**Table of longitudinal speed of sound, elastic constant C11 and mean nearest-neighbour distance for crystals of three elements**

The data set covers 6 crystals of three elements. Their longitudinal speed of sound, elastic constant C11 and mean nearest-neighbour distance are computed values, from PBEsol calculations run in VASP.

```
crystal	structure	longitudinal speed of sound (km/s)	C11 (GPa)	mean nearest-neighbour distance (Å)
LiNi2P2	I4/mmm	6.333	215	2.3178
Al2BAs3	P3m1	5.985	142	2.2670
Ta2Al3Co	R-3m	5.958	332	2.5815
SrZn2As2	P-3m1	4.338	124	2.6405
PaInRu2	Heusler	4.250	223	2.8593
In5As4P	I-4m2	4.164	100	2.6141
```

In most cases, the entries with a higher longitudinal speed of sound are those with a smaller mean nearest-neighbour distance. LiNi2P2 and Al2BAs3 go against this tendency. The longitudinal speed of sound of LiNi2P2 is higher (6.333 km/s compared with 5.985 km/s), but its mean nearest-neighbour distance, at 2.3178 Å, is larger than the 2.2670 Å of Al2BAs3.